Computed Debye temperature and density for crystals that contain cadmium

The table lists the Debye temperature and density of 8 crystals that contain cadmium. All values were calculated with PET-OMat-S in UPET.

| crystal | elastic Debye temperature (K) | density (g/cm³) |
|---|---|---|
| Mg3ZnCdTe5 (Pm) | 181.05 | 4.36 |
| Mg2Cd2Te3S (Pmm2) | 186.16 | 4.41 |
| Cd5TeSe2S2 (I-4m2) | 189.51 | 5.13 |
| MgZn3Cd4Te5Se3 (Pm) | 191.55 | 5.19 |
| ZnCdHg4S6 (Cm) | 195.42 | 6.34 |
| CdPbS2 (C2/m) | 220.18 | 6.64 |
| Zn5CdW2N8 (P1) | 389.73 | 7.29 |
| Cd2Pt10AsP (I4/mmm) | 232.78 | 16.46 |

There is a clear tendency here. Where the Debye temperature is higher, the density is usually higher too. The tendency does not hold for Zn5CdW2N8 and Cd2Pt10AsP. With 389.73 K, Zn5CdW2N8 has a higher Debye temperature than Cd2Pt10AsP (232.78 K), while its density, 7.29 g/cm³, is lower than that of Cd2Pt10AsP (16.46 g/cm³). Zn5CdW2N8 has the highest Debye temperature in the table, at 389.73 K. Mg3ZnCdTe5 has the lowest Debye temperature, at 181.05 K. The mean Debye temperature is 187.07 K among the 4 crystals that contain tellurium and 259.53 K among the others.